For 8 crystals of space group Pm, the bulk modulus, volume per atom, density and Young's modulus given here were obtained from EAM calculations carried out with LAMMPS 22 Jul 2025.

\begin{tabular}{lrrrr}
\hline
crystal & bulk modulus (GPa) & volume per atom (Å³) & density (g/cm³) & Young's modulus (GPa) \\
\hline
Fe3Pt5 & 219 & 13.429 & 17.666 & 170.65 \\
Fe3Pd5 & 176 & 13.699 & 10.601 & 147.36 \\
CoNi5Cu2 & 163 & 11.135 & 8.938 & 201.46 \\
Fe3Co2Ni6Pd & 154 & 11.500 & 8.952 & 152.40 \\
Fe3Ni5 & 150 & 11.162 & 8.573 & 158.05 \\
Fe3Co2Ni3 & 149 & 11.206 & 8.548 & 139.99 \\
Fe3CoNi4 & 144 & 11.214 & 8.537 & 141.28 \\
Cu4AgPt & 105 & 13.076 & 11.792 & 81.58 \\
\hline
\end{tabular}

There is a general tendency for the bulk modulus to be higher in crystals whose Young's modulus is higher. This is not without exceptions. Fe3Ni5, whose Young's modulus of 158.05 GPa is higher than that of Fe3Pd5 (147.36 GPa), has a bulk modulus of 150 GPa, which is lower than the 176 GPa of Fe3Pd5. The Young's modulus is highest for CoNi5Cu2, at 201.46 GPa, and lowest for Cu4AgPt, at 81.58 GPa.